### Computed effective hole mass and effective electron mass of selected crystals of space group P3m1

The following table summarises effective hole mass and effective electron mass for 10 crystals of space group P3m1. The values were computed in GPAW 26.7.0 at the r2SCAN level. Prior to these calculations, the structures had been relaxed with PBEsol. Unlike the other values, the mean atomic mass was not calculated but taken from the formula.

```json
[
  {"crystal": "GaAlN2", "mean atomic mass (u)": 31.18, "hole mass (mₑ)": 0.72, "electron mass (mₑ)": 0.25},
  {"crystal": "ScGaN2", "mean atomic mass (u)": 35.67, "hole mass (mₑ)": 2.53, "electron mass (mₑ)": 0.23},
  {"crystal": "YGa4BN6", "mean atomic mass (u)": 38.55, "hole mass (mₑ)": 1.12, "electron mass (mₑ)": 0.23},
  {"crystal": "LaScO3", "mean atomic mass (u)": 46.37, "hole mass (mₑ)": 2.02, "electron mass (mₑ)": 1.02},
  {"crystal": "BeCd3SeS3", "mean atomic mass (u)": 65.17, "hole mass (mₑ)": 0.50, "electron mass (mₑ)": 0.18},
  {"crystal": "AlGa2As3", "mean atomic mass (u)": 65.20, "hole mass (mₑ)": 0.16, "electron mass (mₑ)": 0.08},
  {"crystal": "BeCd3Se2S2", "mean atomic mass (u)": 71.04, "hole mass (mₑ)": 0.42, "electron mass (mₑ)": 0.17},
  {"crystal": "AlGa2Sb3", "mean atomic mass (u)": 88.62, "hole mass (mₑ)": 0.10, "electron mass (mₑ)": 0.05},
  {"crystal": "ZnCdTe2", "mean atomic mass (u)": 108.25, "hole mass (mₑ)": 0.28, "electron mass (mₑ)": 0.11},
  {"crystal": "Pb4TeSeS2", "mean atomic mass (u)": 137.44, "hole mass (mₑ)": 0.43, "electron mass (mₑ)": 0.24}
]
```

A larger effective electron mass mostly goes with a larger effective hole mass. One departure from this is found for GaAlN2 compared with ScGaN2. The effective electron mass is larger for GaAlN2 (0.25 mₑ against 0.23 mₑ), but the effective hole mass is smaller (0.72 mₑ against 2.53 mₑ). At the ends of the range of the effective electron mass stand LaScO3 (1.02 mₑ) and AlGa2Sb3 (0.05 mₑ).

Some of the crystals considered exist only on paper. Calculations of this kind do not settle whether all of them can be made.